### Crystals that contain thallium compared by heat capacity at 300 K, Poisson's ratio and formation energy

Using UPET with PET-OMAD-S, we computed the heat capacity at 300 K, Poisson's ratio and formation energy of 10 crystals that contain thallium. The table summarizes the results.

\begin{tabular}{lrrrr}
\hline
crystal & structure & isobaric heat capacity at 300 K (J/(K·mol of atoms)) & Poisson's ratio & formation energy (eV/atom) \\
\hline
TlHg & CsCl type & 27 & 0.458 & -0.02 \\
MgTl & CsCl type & 26 & 0.375 & -0.09 \\
Mg4TlAg3 & Im-3m & 25 & 0.340 & -0.17 \\
Y3Mg2Tl & P-3m1 & 24 & 0.310 & -0.25 \\
CaTl3 & Cu3Au type & 26 & 0.315 & -0.29 \\
Y3Zn2Tl & P-3m1 & 25 & 0.299 & -0.40 \\
Y3MgTl2 & P-3m1 & 25 & 0.298 & -0.40 \\
Y2TlAg & Heusler & 25 & 0.320 & -0.42 \\
TlBiS2 & R-3m & 25 & 0.284 & -0.44 \\
InTlS2 & R-3m & 24 & 0.299 & -0.55 \\
\hline
\end{tabular}

- The highest formation energy in the table belongs to TlHg (-0.02 eV/atom), the lowest to InTlS2 (-0.55 eV/atom).
- Crystals with a higher formation energy tend to have a higher Poisson's ratio as well.
- Despite a formation energy of -0.25 eV/atom, higher than the -0.42 eV/atom of Y2TlAg, Y3Mg2Tl has a Poisson's ratio of 0.310, which is lower than the 0.320 of Y2TlAg.